Overview of minimum direct gaps in crystals of three elements

This table collects calculated minimum direct gaps for 9 crystals of three elements, obtained with r2SCAN+D3(BJ) in VASP. Before these calculations, all structures had been relaxed with PBE+D3(BJ). The column for mean atomic mass is derived from the formula alone.

\begin{tabular}{lrrr}
\hline
crystal & structure & mean atomic mass (u) & minimum direct gap (eV) \\
\hline
AlB3N4 & P-6m2 & 14.4 & 4.136 \\
AlHO2 & Pnnm & 15.0 & 6.993 \\
BiSbTe3 & P2/m & 142.7 & 0.219 \\
BiSeBr & Pnma & 122.6 & 1.949 \\
Ga6PN5 & P-6m2 & 43.3 & 0.533 \\
Bi3SbS6 & R-3m & 94.1 & 0.584 \\
SiPbN2 & P3m1 & 65.8 & 1.472 \\
Zn2NCl & P3m1 & 45.1 & 0.294 \\
BiSbTe3 & R-3m & 142.7 & 0.247 \\
\hline
\end{tabular}

- As a tendency, minimum direct gap and mean atomic mass move in opposite directions across these crystals.
- Against this tendency, BiSeBr combines a larger minimum direct gap than Ga6PN5 (1.949 eV against 0.533 eV) with a mean atomic mass that is higher (122.6 u against 43.3 u).
- Bi3SbS6 and Zn2NCl also break the tendency: Bi3SbS6 has the larger minimum direct gap, 0.584 eV compared with 0.294 eV, while its mean atomic mass of 94.1 u is higher than the 45.1 u of Zn2NCl.
- A mean minimum direct gap of 0.350 eV holds for the 3 crystals that contain antimony, and a mean of 2.563 eV for all others.